For 10 crystals of space group Pm, minimum direct gap and mean nearest-neighbour distance were calculated with r2SCAN+rVV10 using the unnamed code and are tabulated below.

| crystal | minimum direct gap (eV) | mean nearest-neighbour distance (Å) |
|---|---|---|
| Sn4Te2SeS | 0.9 | 2.7495 |
| Bi2Sb2Te3S3 | 0.2 | 2.7814 |
| Pb4TeSeS2 | 0.6 | 2.8865 |
| In2Bi2Te3S3 | 0.8 | 2.7477 |
| WMoSeS3 | 1.6 | 2.4239 |
| SbAs3Te3Se3 | 0.3 | 2.6538 |
| CrTeO6 | 1.7 | 1.7086 |
| Bi3SbTe6 | 0.6 | 3.0579 |
| CrMo3O12 | 1.7 | 1.7245 |
| Ge3SnTe2Se2 | 0.9 | 2.6746 |

Of all entries, Bi3SbTe6 has the largest mean nearest-neighbour distance and CrTeO6 the smallest mean nearest-neighbour distance, at 3.0579 Å and 1.7086 Å. Where the minimum direct gap is larger, the mean nearest-neighbour distance is mostly smaller. The trend does not hold for Sn4Te2SeS and SbAs3Te3Se3. Sn4Te2SeS has the larger minimum direct gap, 0.9 eV against 0.3 eV, but its mean nearest-neighbour distance is larger, 2.7495 Å against 2.6538 Å.

Some of these crystals exist only on paper, and calculations of this kind do not show which can be made.